Calculated values of lattice parameter a and shear modulus for 10 crystals with the spinel structure that contain selenium follow. Method: MACE-MPA-0. Program: MACE 0.3.16.

| crystal | a (Å) | shear modulus (GPa) |
|---|---|---|
| CaY2Se4 | 12.07 | 8 |
| Zr2AuSe4 | 11.25 | 14 |
| CaMn2Se4 | 11.21 | 6 |
| CaNi2Se4 | 10.82 | 10 |
| MgCr2Se4 | 10.78 | 19 |
| CaFe2Se4 | 10.76 | 14 |
| LiTi2Se4 | 10.74 | 15 |
| V2ZnSe4 | 10.64 | 21 |
| ZnFe2Se4 | 10.24 | 30 |
| ZnCo2Se4 | 10.23 | 38 |

- ZnCo2Se4 has the highest shear modulus in the table (38 GPa), and CaMn2Se4 has the lowest shear modulus (6 GPa).
- In most cases, the lattice parameter a is smaller where the shear modulus is higher.
- Zr2AuSe4 runs against this: its shear modulus is higher than that of CaNi2Se4 (14 GPa against 10 GPa), yet its lattice parameter a is larger (11.25 Å against 10.82 Å).
- Averaged over the 3 crystals that contain zinc, the shear modulus is 30 GPa. Averaged over the others, it is 12 GPa.